The change in volume per atom and distance to the site's neighbours of 10 antimony-doped crystals were calculated with PBEsol, using GPAW, and are given in the table.

<table>
<tr><th>crystal</th><th>crystal structure</th><th>defect</th><th>change in volume (%)</th><th>mean distance to neighbours (Å)</th></tr>
<tr><td>SiGe6</td><td>Cm</td><td>Sb-doped, cell of 28 atoms</td><td>2.78</td><td>2.63</td></tr>
<tr><td>ZnS</td><td>zinc blende</td><td>Sb-doped, cell of 32 atoms</td><td>2.38</td><td>2.52</td></tr>
<tr><td>Se</td><td>C2</td><td>Sb-doped, +2% biaxial strain in the (11-20) plane, cell of 24 atoms</td><td>1.29</td><td>2.69</td></tr>
<tr><td>Ge3N4</td><td>P6_3/m</td><td>Sb-doped, cell of 28 atoms</td><td>2.62</td><td>2.04</td></tr>
<tr><td>RuGe</td><td>P2_13</td><td>Sb-doped, cell of 32 atoms</td><td>1.48</td><td>2.84</td></tr>
<tr><td>Si3Ge2</td><td>C2/m</td><td>Sb-doped, cell of 30 atoms</td><td>1.73</td><td>2.62</td></tr>
<tr><td>Si9Sn</td><td>I-4m2</td><td>Sb-doped, cell of 50 atoms</td><td>-0.23</td><td>2.57</td></tr>
<tr><td>Si2Ge3</td><td>Cm</td><td>Sb-doped, cell of 30 atoms</td><td>1.86</td><td>2.61</td></tr>
<tr><td>SiGe11</td><td>Cm</td><td>Sb-doped, cell of 24 atoms</td><td>3.61</td><td>2.64</td></tr>
<tr><td>Si3Ge4Sn</td><td>P-43m</td><td>Sb-doped, cell of 32 atoms</td><td>2.21</td><td>2.66</td></tr>
</table>

Distance to the site's neighbours spans from 2.04 Å for Sb-doped Ge3N4 to 2.84 Å for Sb-doped RuGe. No clear relation between change in volume per atom and distance to the site's neighbours shows in this table.